Crystals of space group R-3m: density and mean nearest-neighbour distance

This table gives calculated values of the density and mean nearest-neighbour distance for 13 crystals of space group R-3m, obtained with WC in SIESTA.

| crystal | density (g/cm³) | mean nearest-neighbour distance (Å) |
|---|---|---|
| K4NaCl5 | 2.041 | 3.055 |
| AlAgS2 | 4.242 | 2.367 |
| MgGa2As2 | 4.818 | 2.561 |
| Sc3InN4 | 5.455 | 2.250 |
| LiIn4F5 | 6.015 | 2.498 |
| Sr3Bi2O8 | 6.120 | 2.115 |
| GaCuO2 | 6.242 | 1.884 |
| ScInN2 | 6.497 | 2.269 |
| AlGa3Ag4O8 | 6.947 | 1.996 |
| NbVC2 | 6.971 | 2.132 |
| MnFeCo3Ni3 | 9.029 | 2.462 |
| MnFeCo3Pd3 | 9.925 | 2.614 |
| MnFeCo3Pt3 | 14.065 | 2.618 |

The table shows no clear relation between density and mean nearest-neighbour distance.